The following table covers 19 films with (110) faces and gives their density of states near the Fermi level and work function as calculated with r2SCAN in VASP. We relax all structures with PBEsol before these calculations.

| crystal | crystal structure | film | DOS within 0.2 eV of the Fermi level (states/eV per atom) | work function (eV) |
|---|---|---|---|---|
| Co4Rh(110) | I4/m | 7.9 Å | 0.839 | 4.3 |
| Al2CoCu(110) | P4/mmm | 6.0 Å | 0.591 | 4.8 |
| PdSn4(110) | Ccce | 8.4 Å | 0.417 | 4.3 |
| AlCo(110) | CsCl type | 10.0 Å | 0.541 | 4.9 |
| FeCo(110) | CsCl type | 11.9 Å | 0.405 | 4.9 |
| Ta(110) | – | 14 Å, Ta at the surface | 1.192 | 4.9 |
| Ti(110) | fcc | 10.0 Å | 1.329 | 3.3 |
| Si2GeC(110) | Pmn2_1 | 9.2 Å | 0.179 | 4.4 |
| Zr2HfN3(110) | I4/mmm | 9.1 Å | 0.372 | 1.9 |
| TiW6(110) | C2/m | 8.6 Å | 0.741 | 4.6 |
| Al5Ni4Pt(110) | P4/mmm | 6.1 Å | 0.460 | 4.8 |
| AlCu2Ag2(110) | I4mm | 4.2 Å | 0.456 | 4.6 |
| TaNbC2(110) | P4/mmm | 6.7 Å | 0.346 | 3.4 |
| Ti7Ru14Si5Ge2(110) | – | 15 Å, Ge at the surface | 0.274 | 4.3 |
| La5Al3In2Ge5(110) | – | 8 Å, In at the surface | 0.480 | 3.7 |
| Ca2CdHg(110) | – | 10 Å, Cd at the surface | 0.704 | 3.3 |
| CdSnSe2(110) | P4/mmm | 8.7 Å | 0.109 | 4.1 |
| ZnAl5Pd6(110) | – | 10 Å, Zn at the surface | 0.311 | 4.3 |
| LaMgAg2(110) | – | 10 Å, La at the surface | 0.740 | 2.6 |

These results do not tie the density of states near the Fermi level to the work function in any consistent way. The density of states near the Fermi level ranges from 0.109 states/eV per atom for CdSnSe2(110) up to 1.329 states/eV per atom for Ti(110).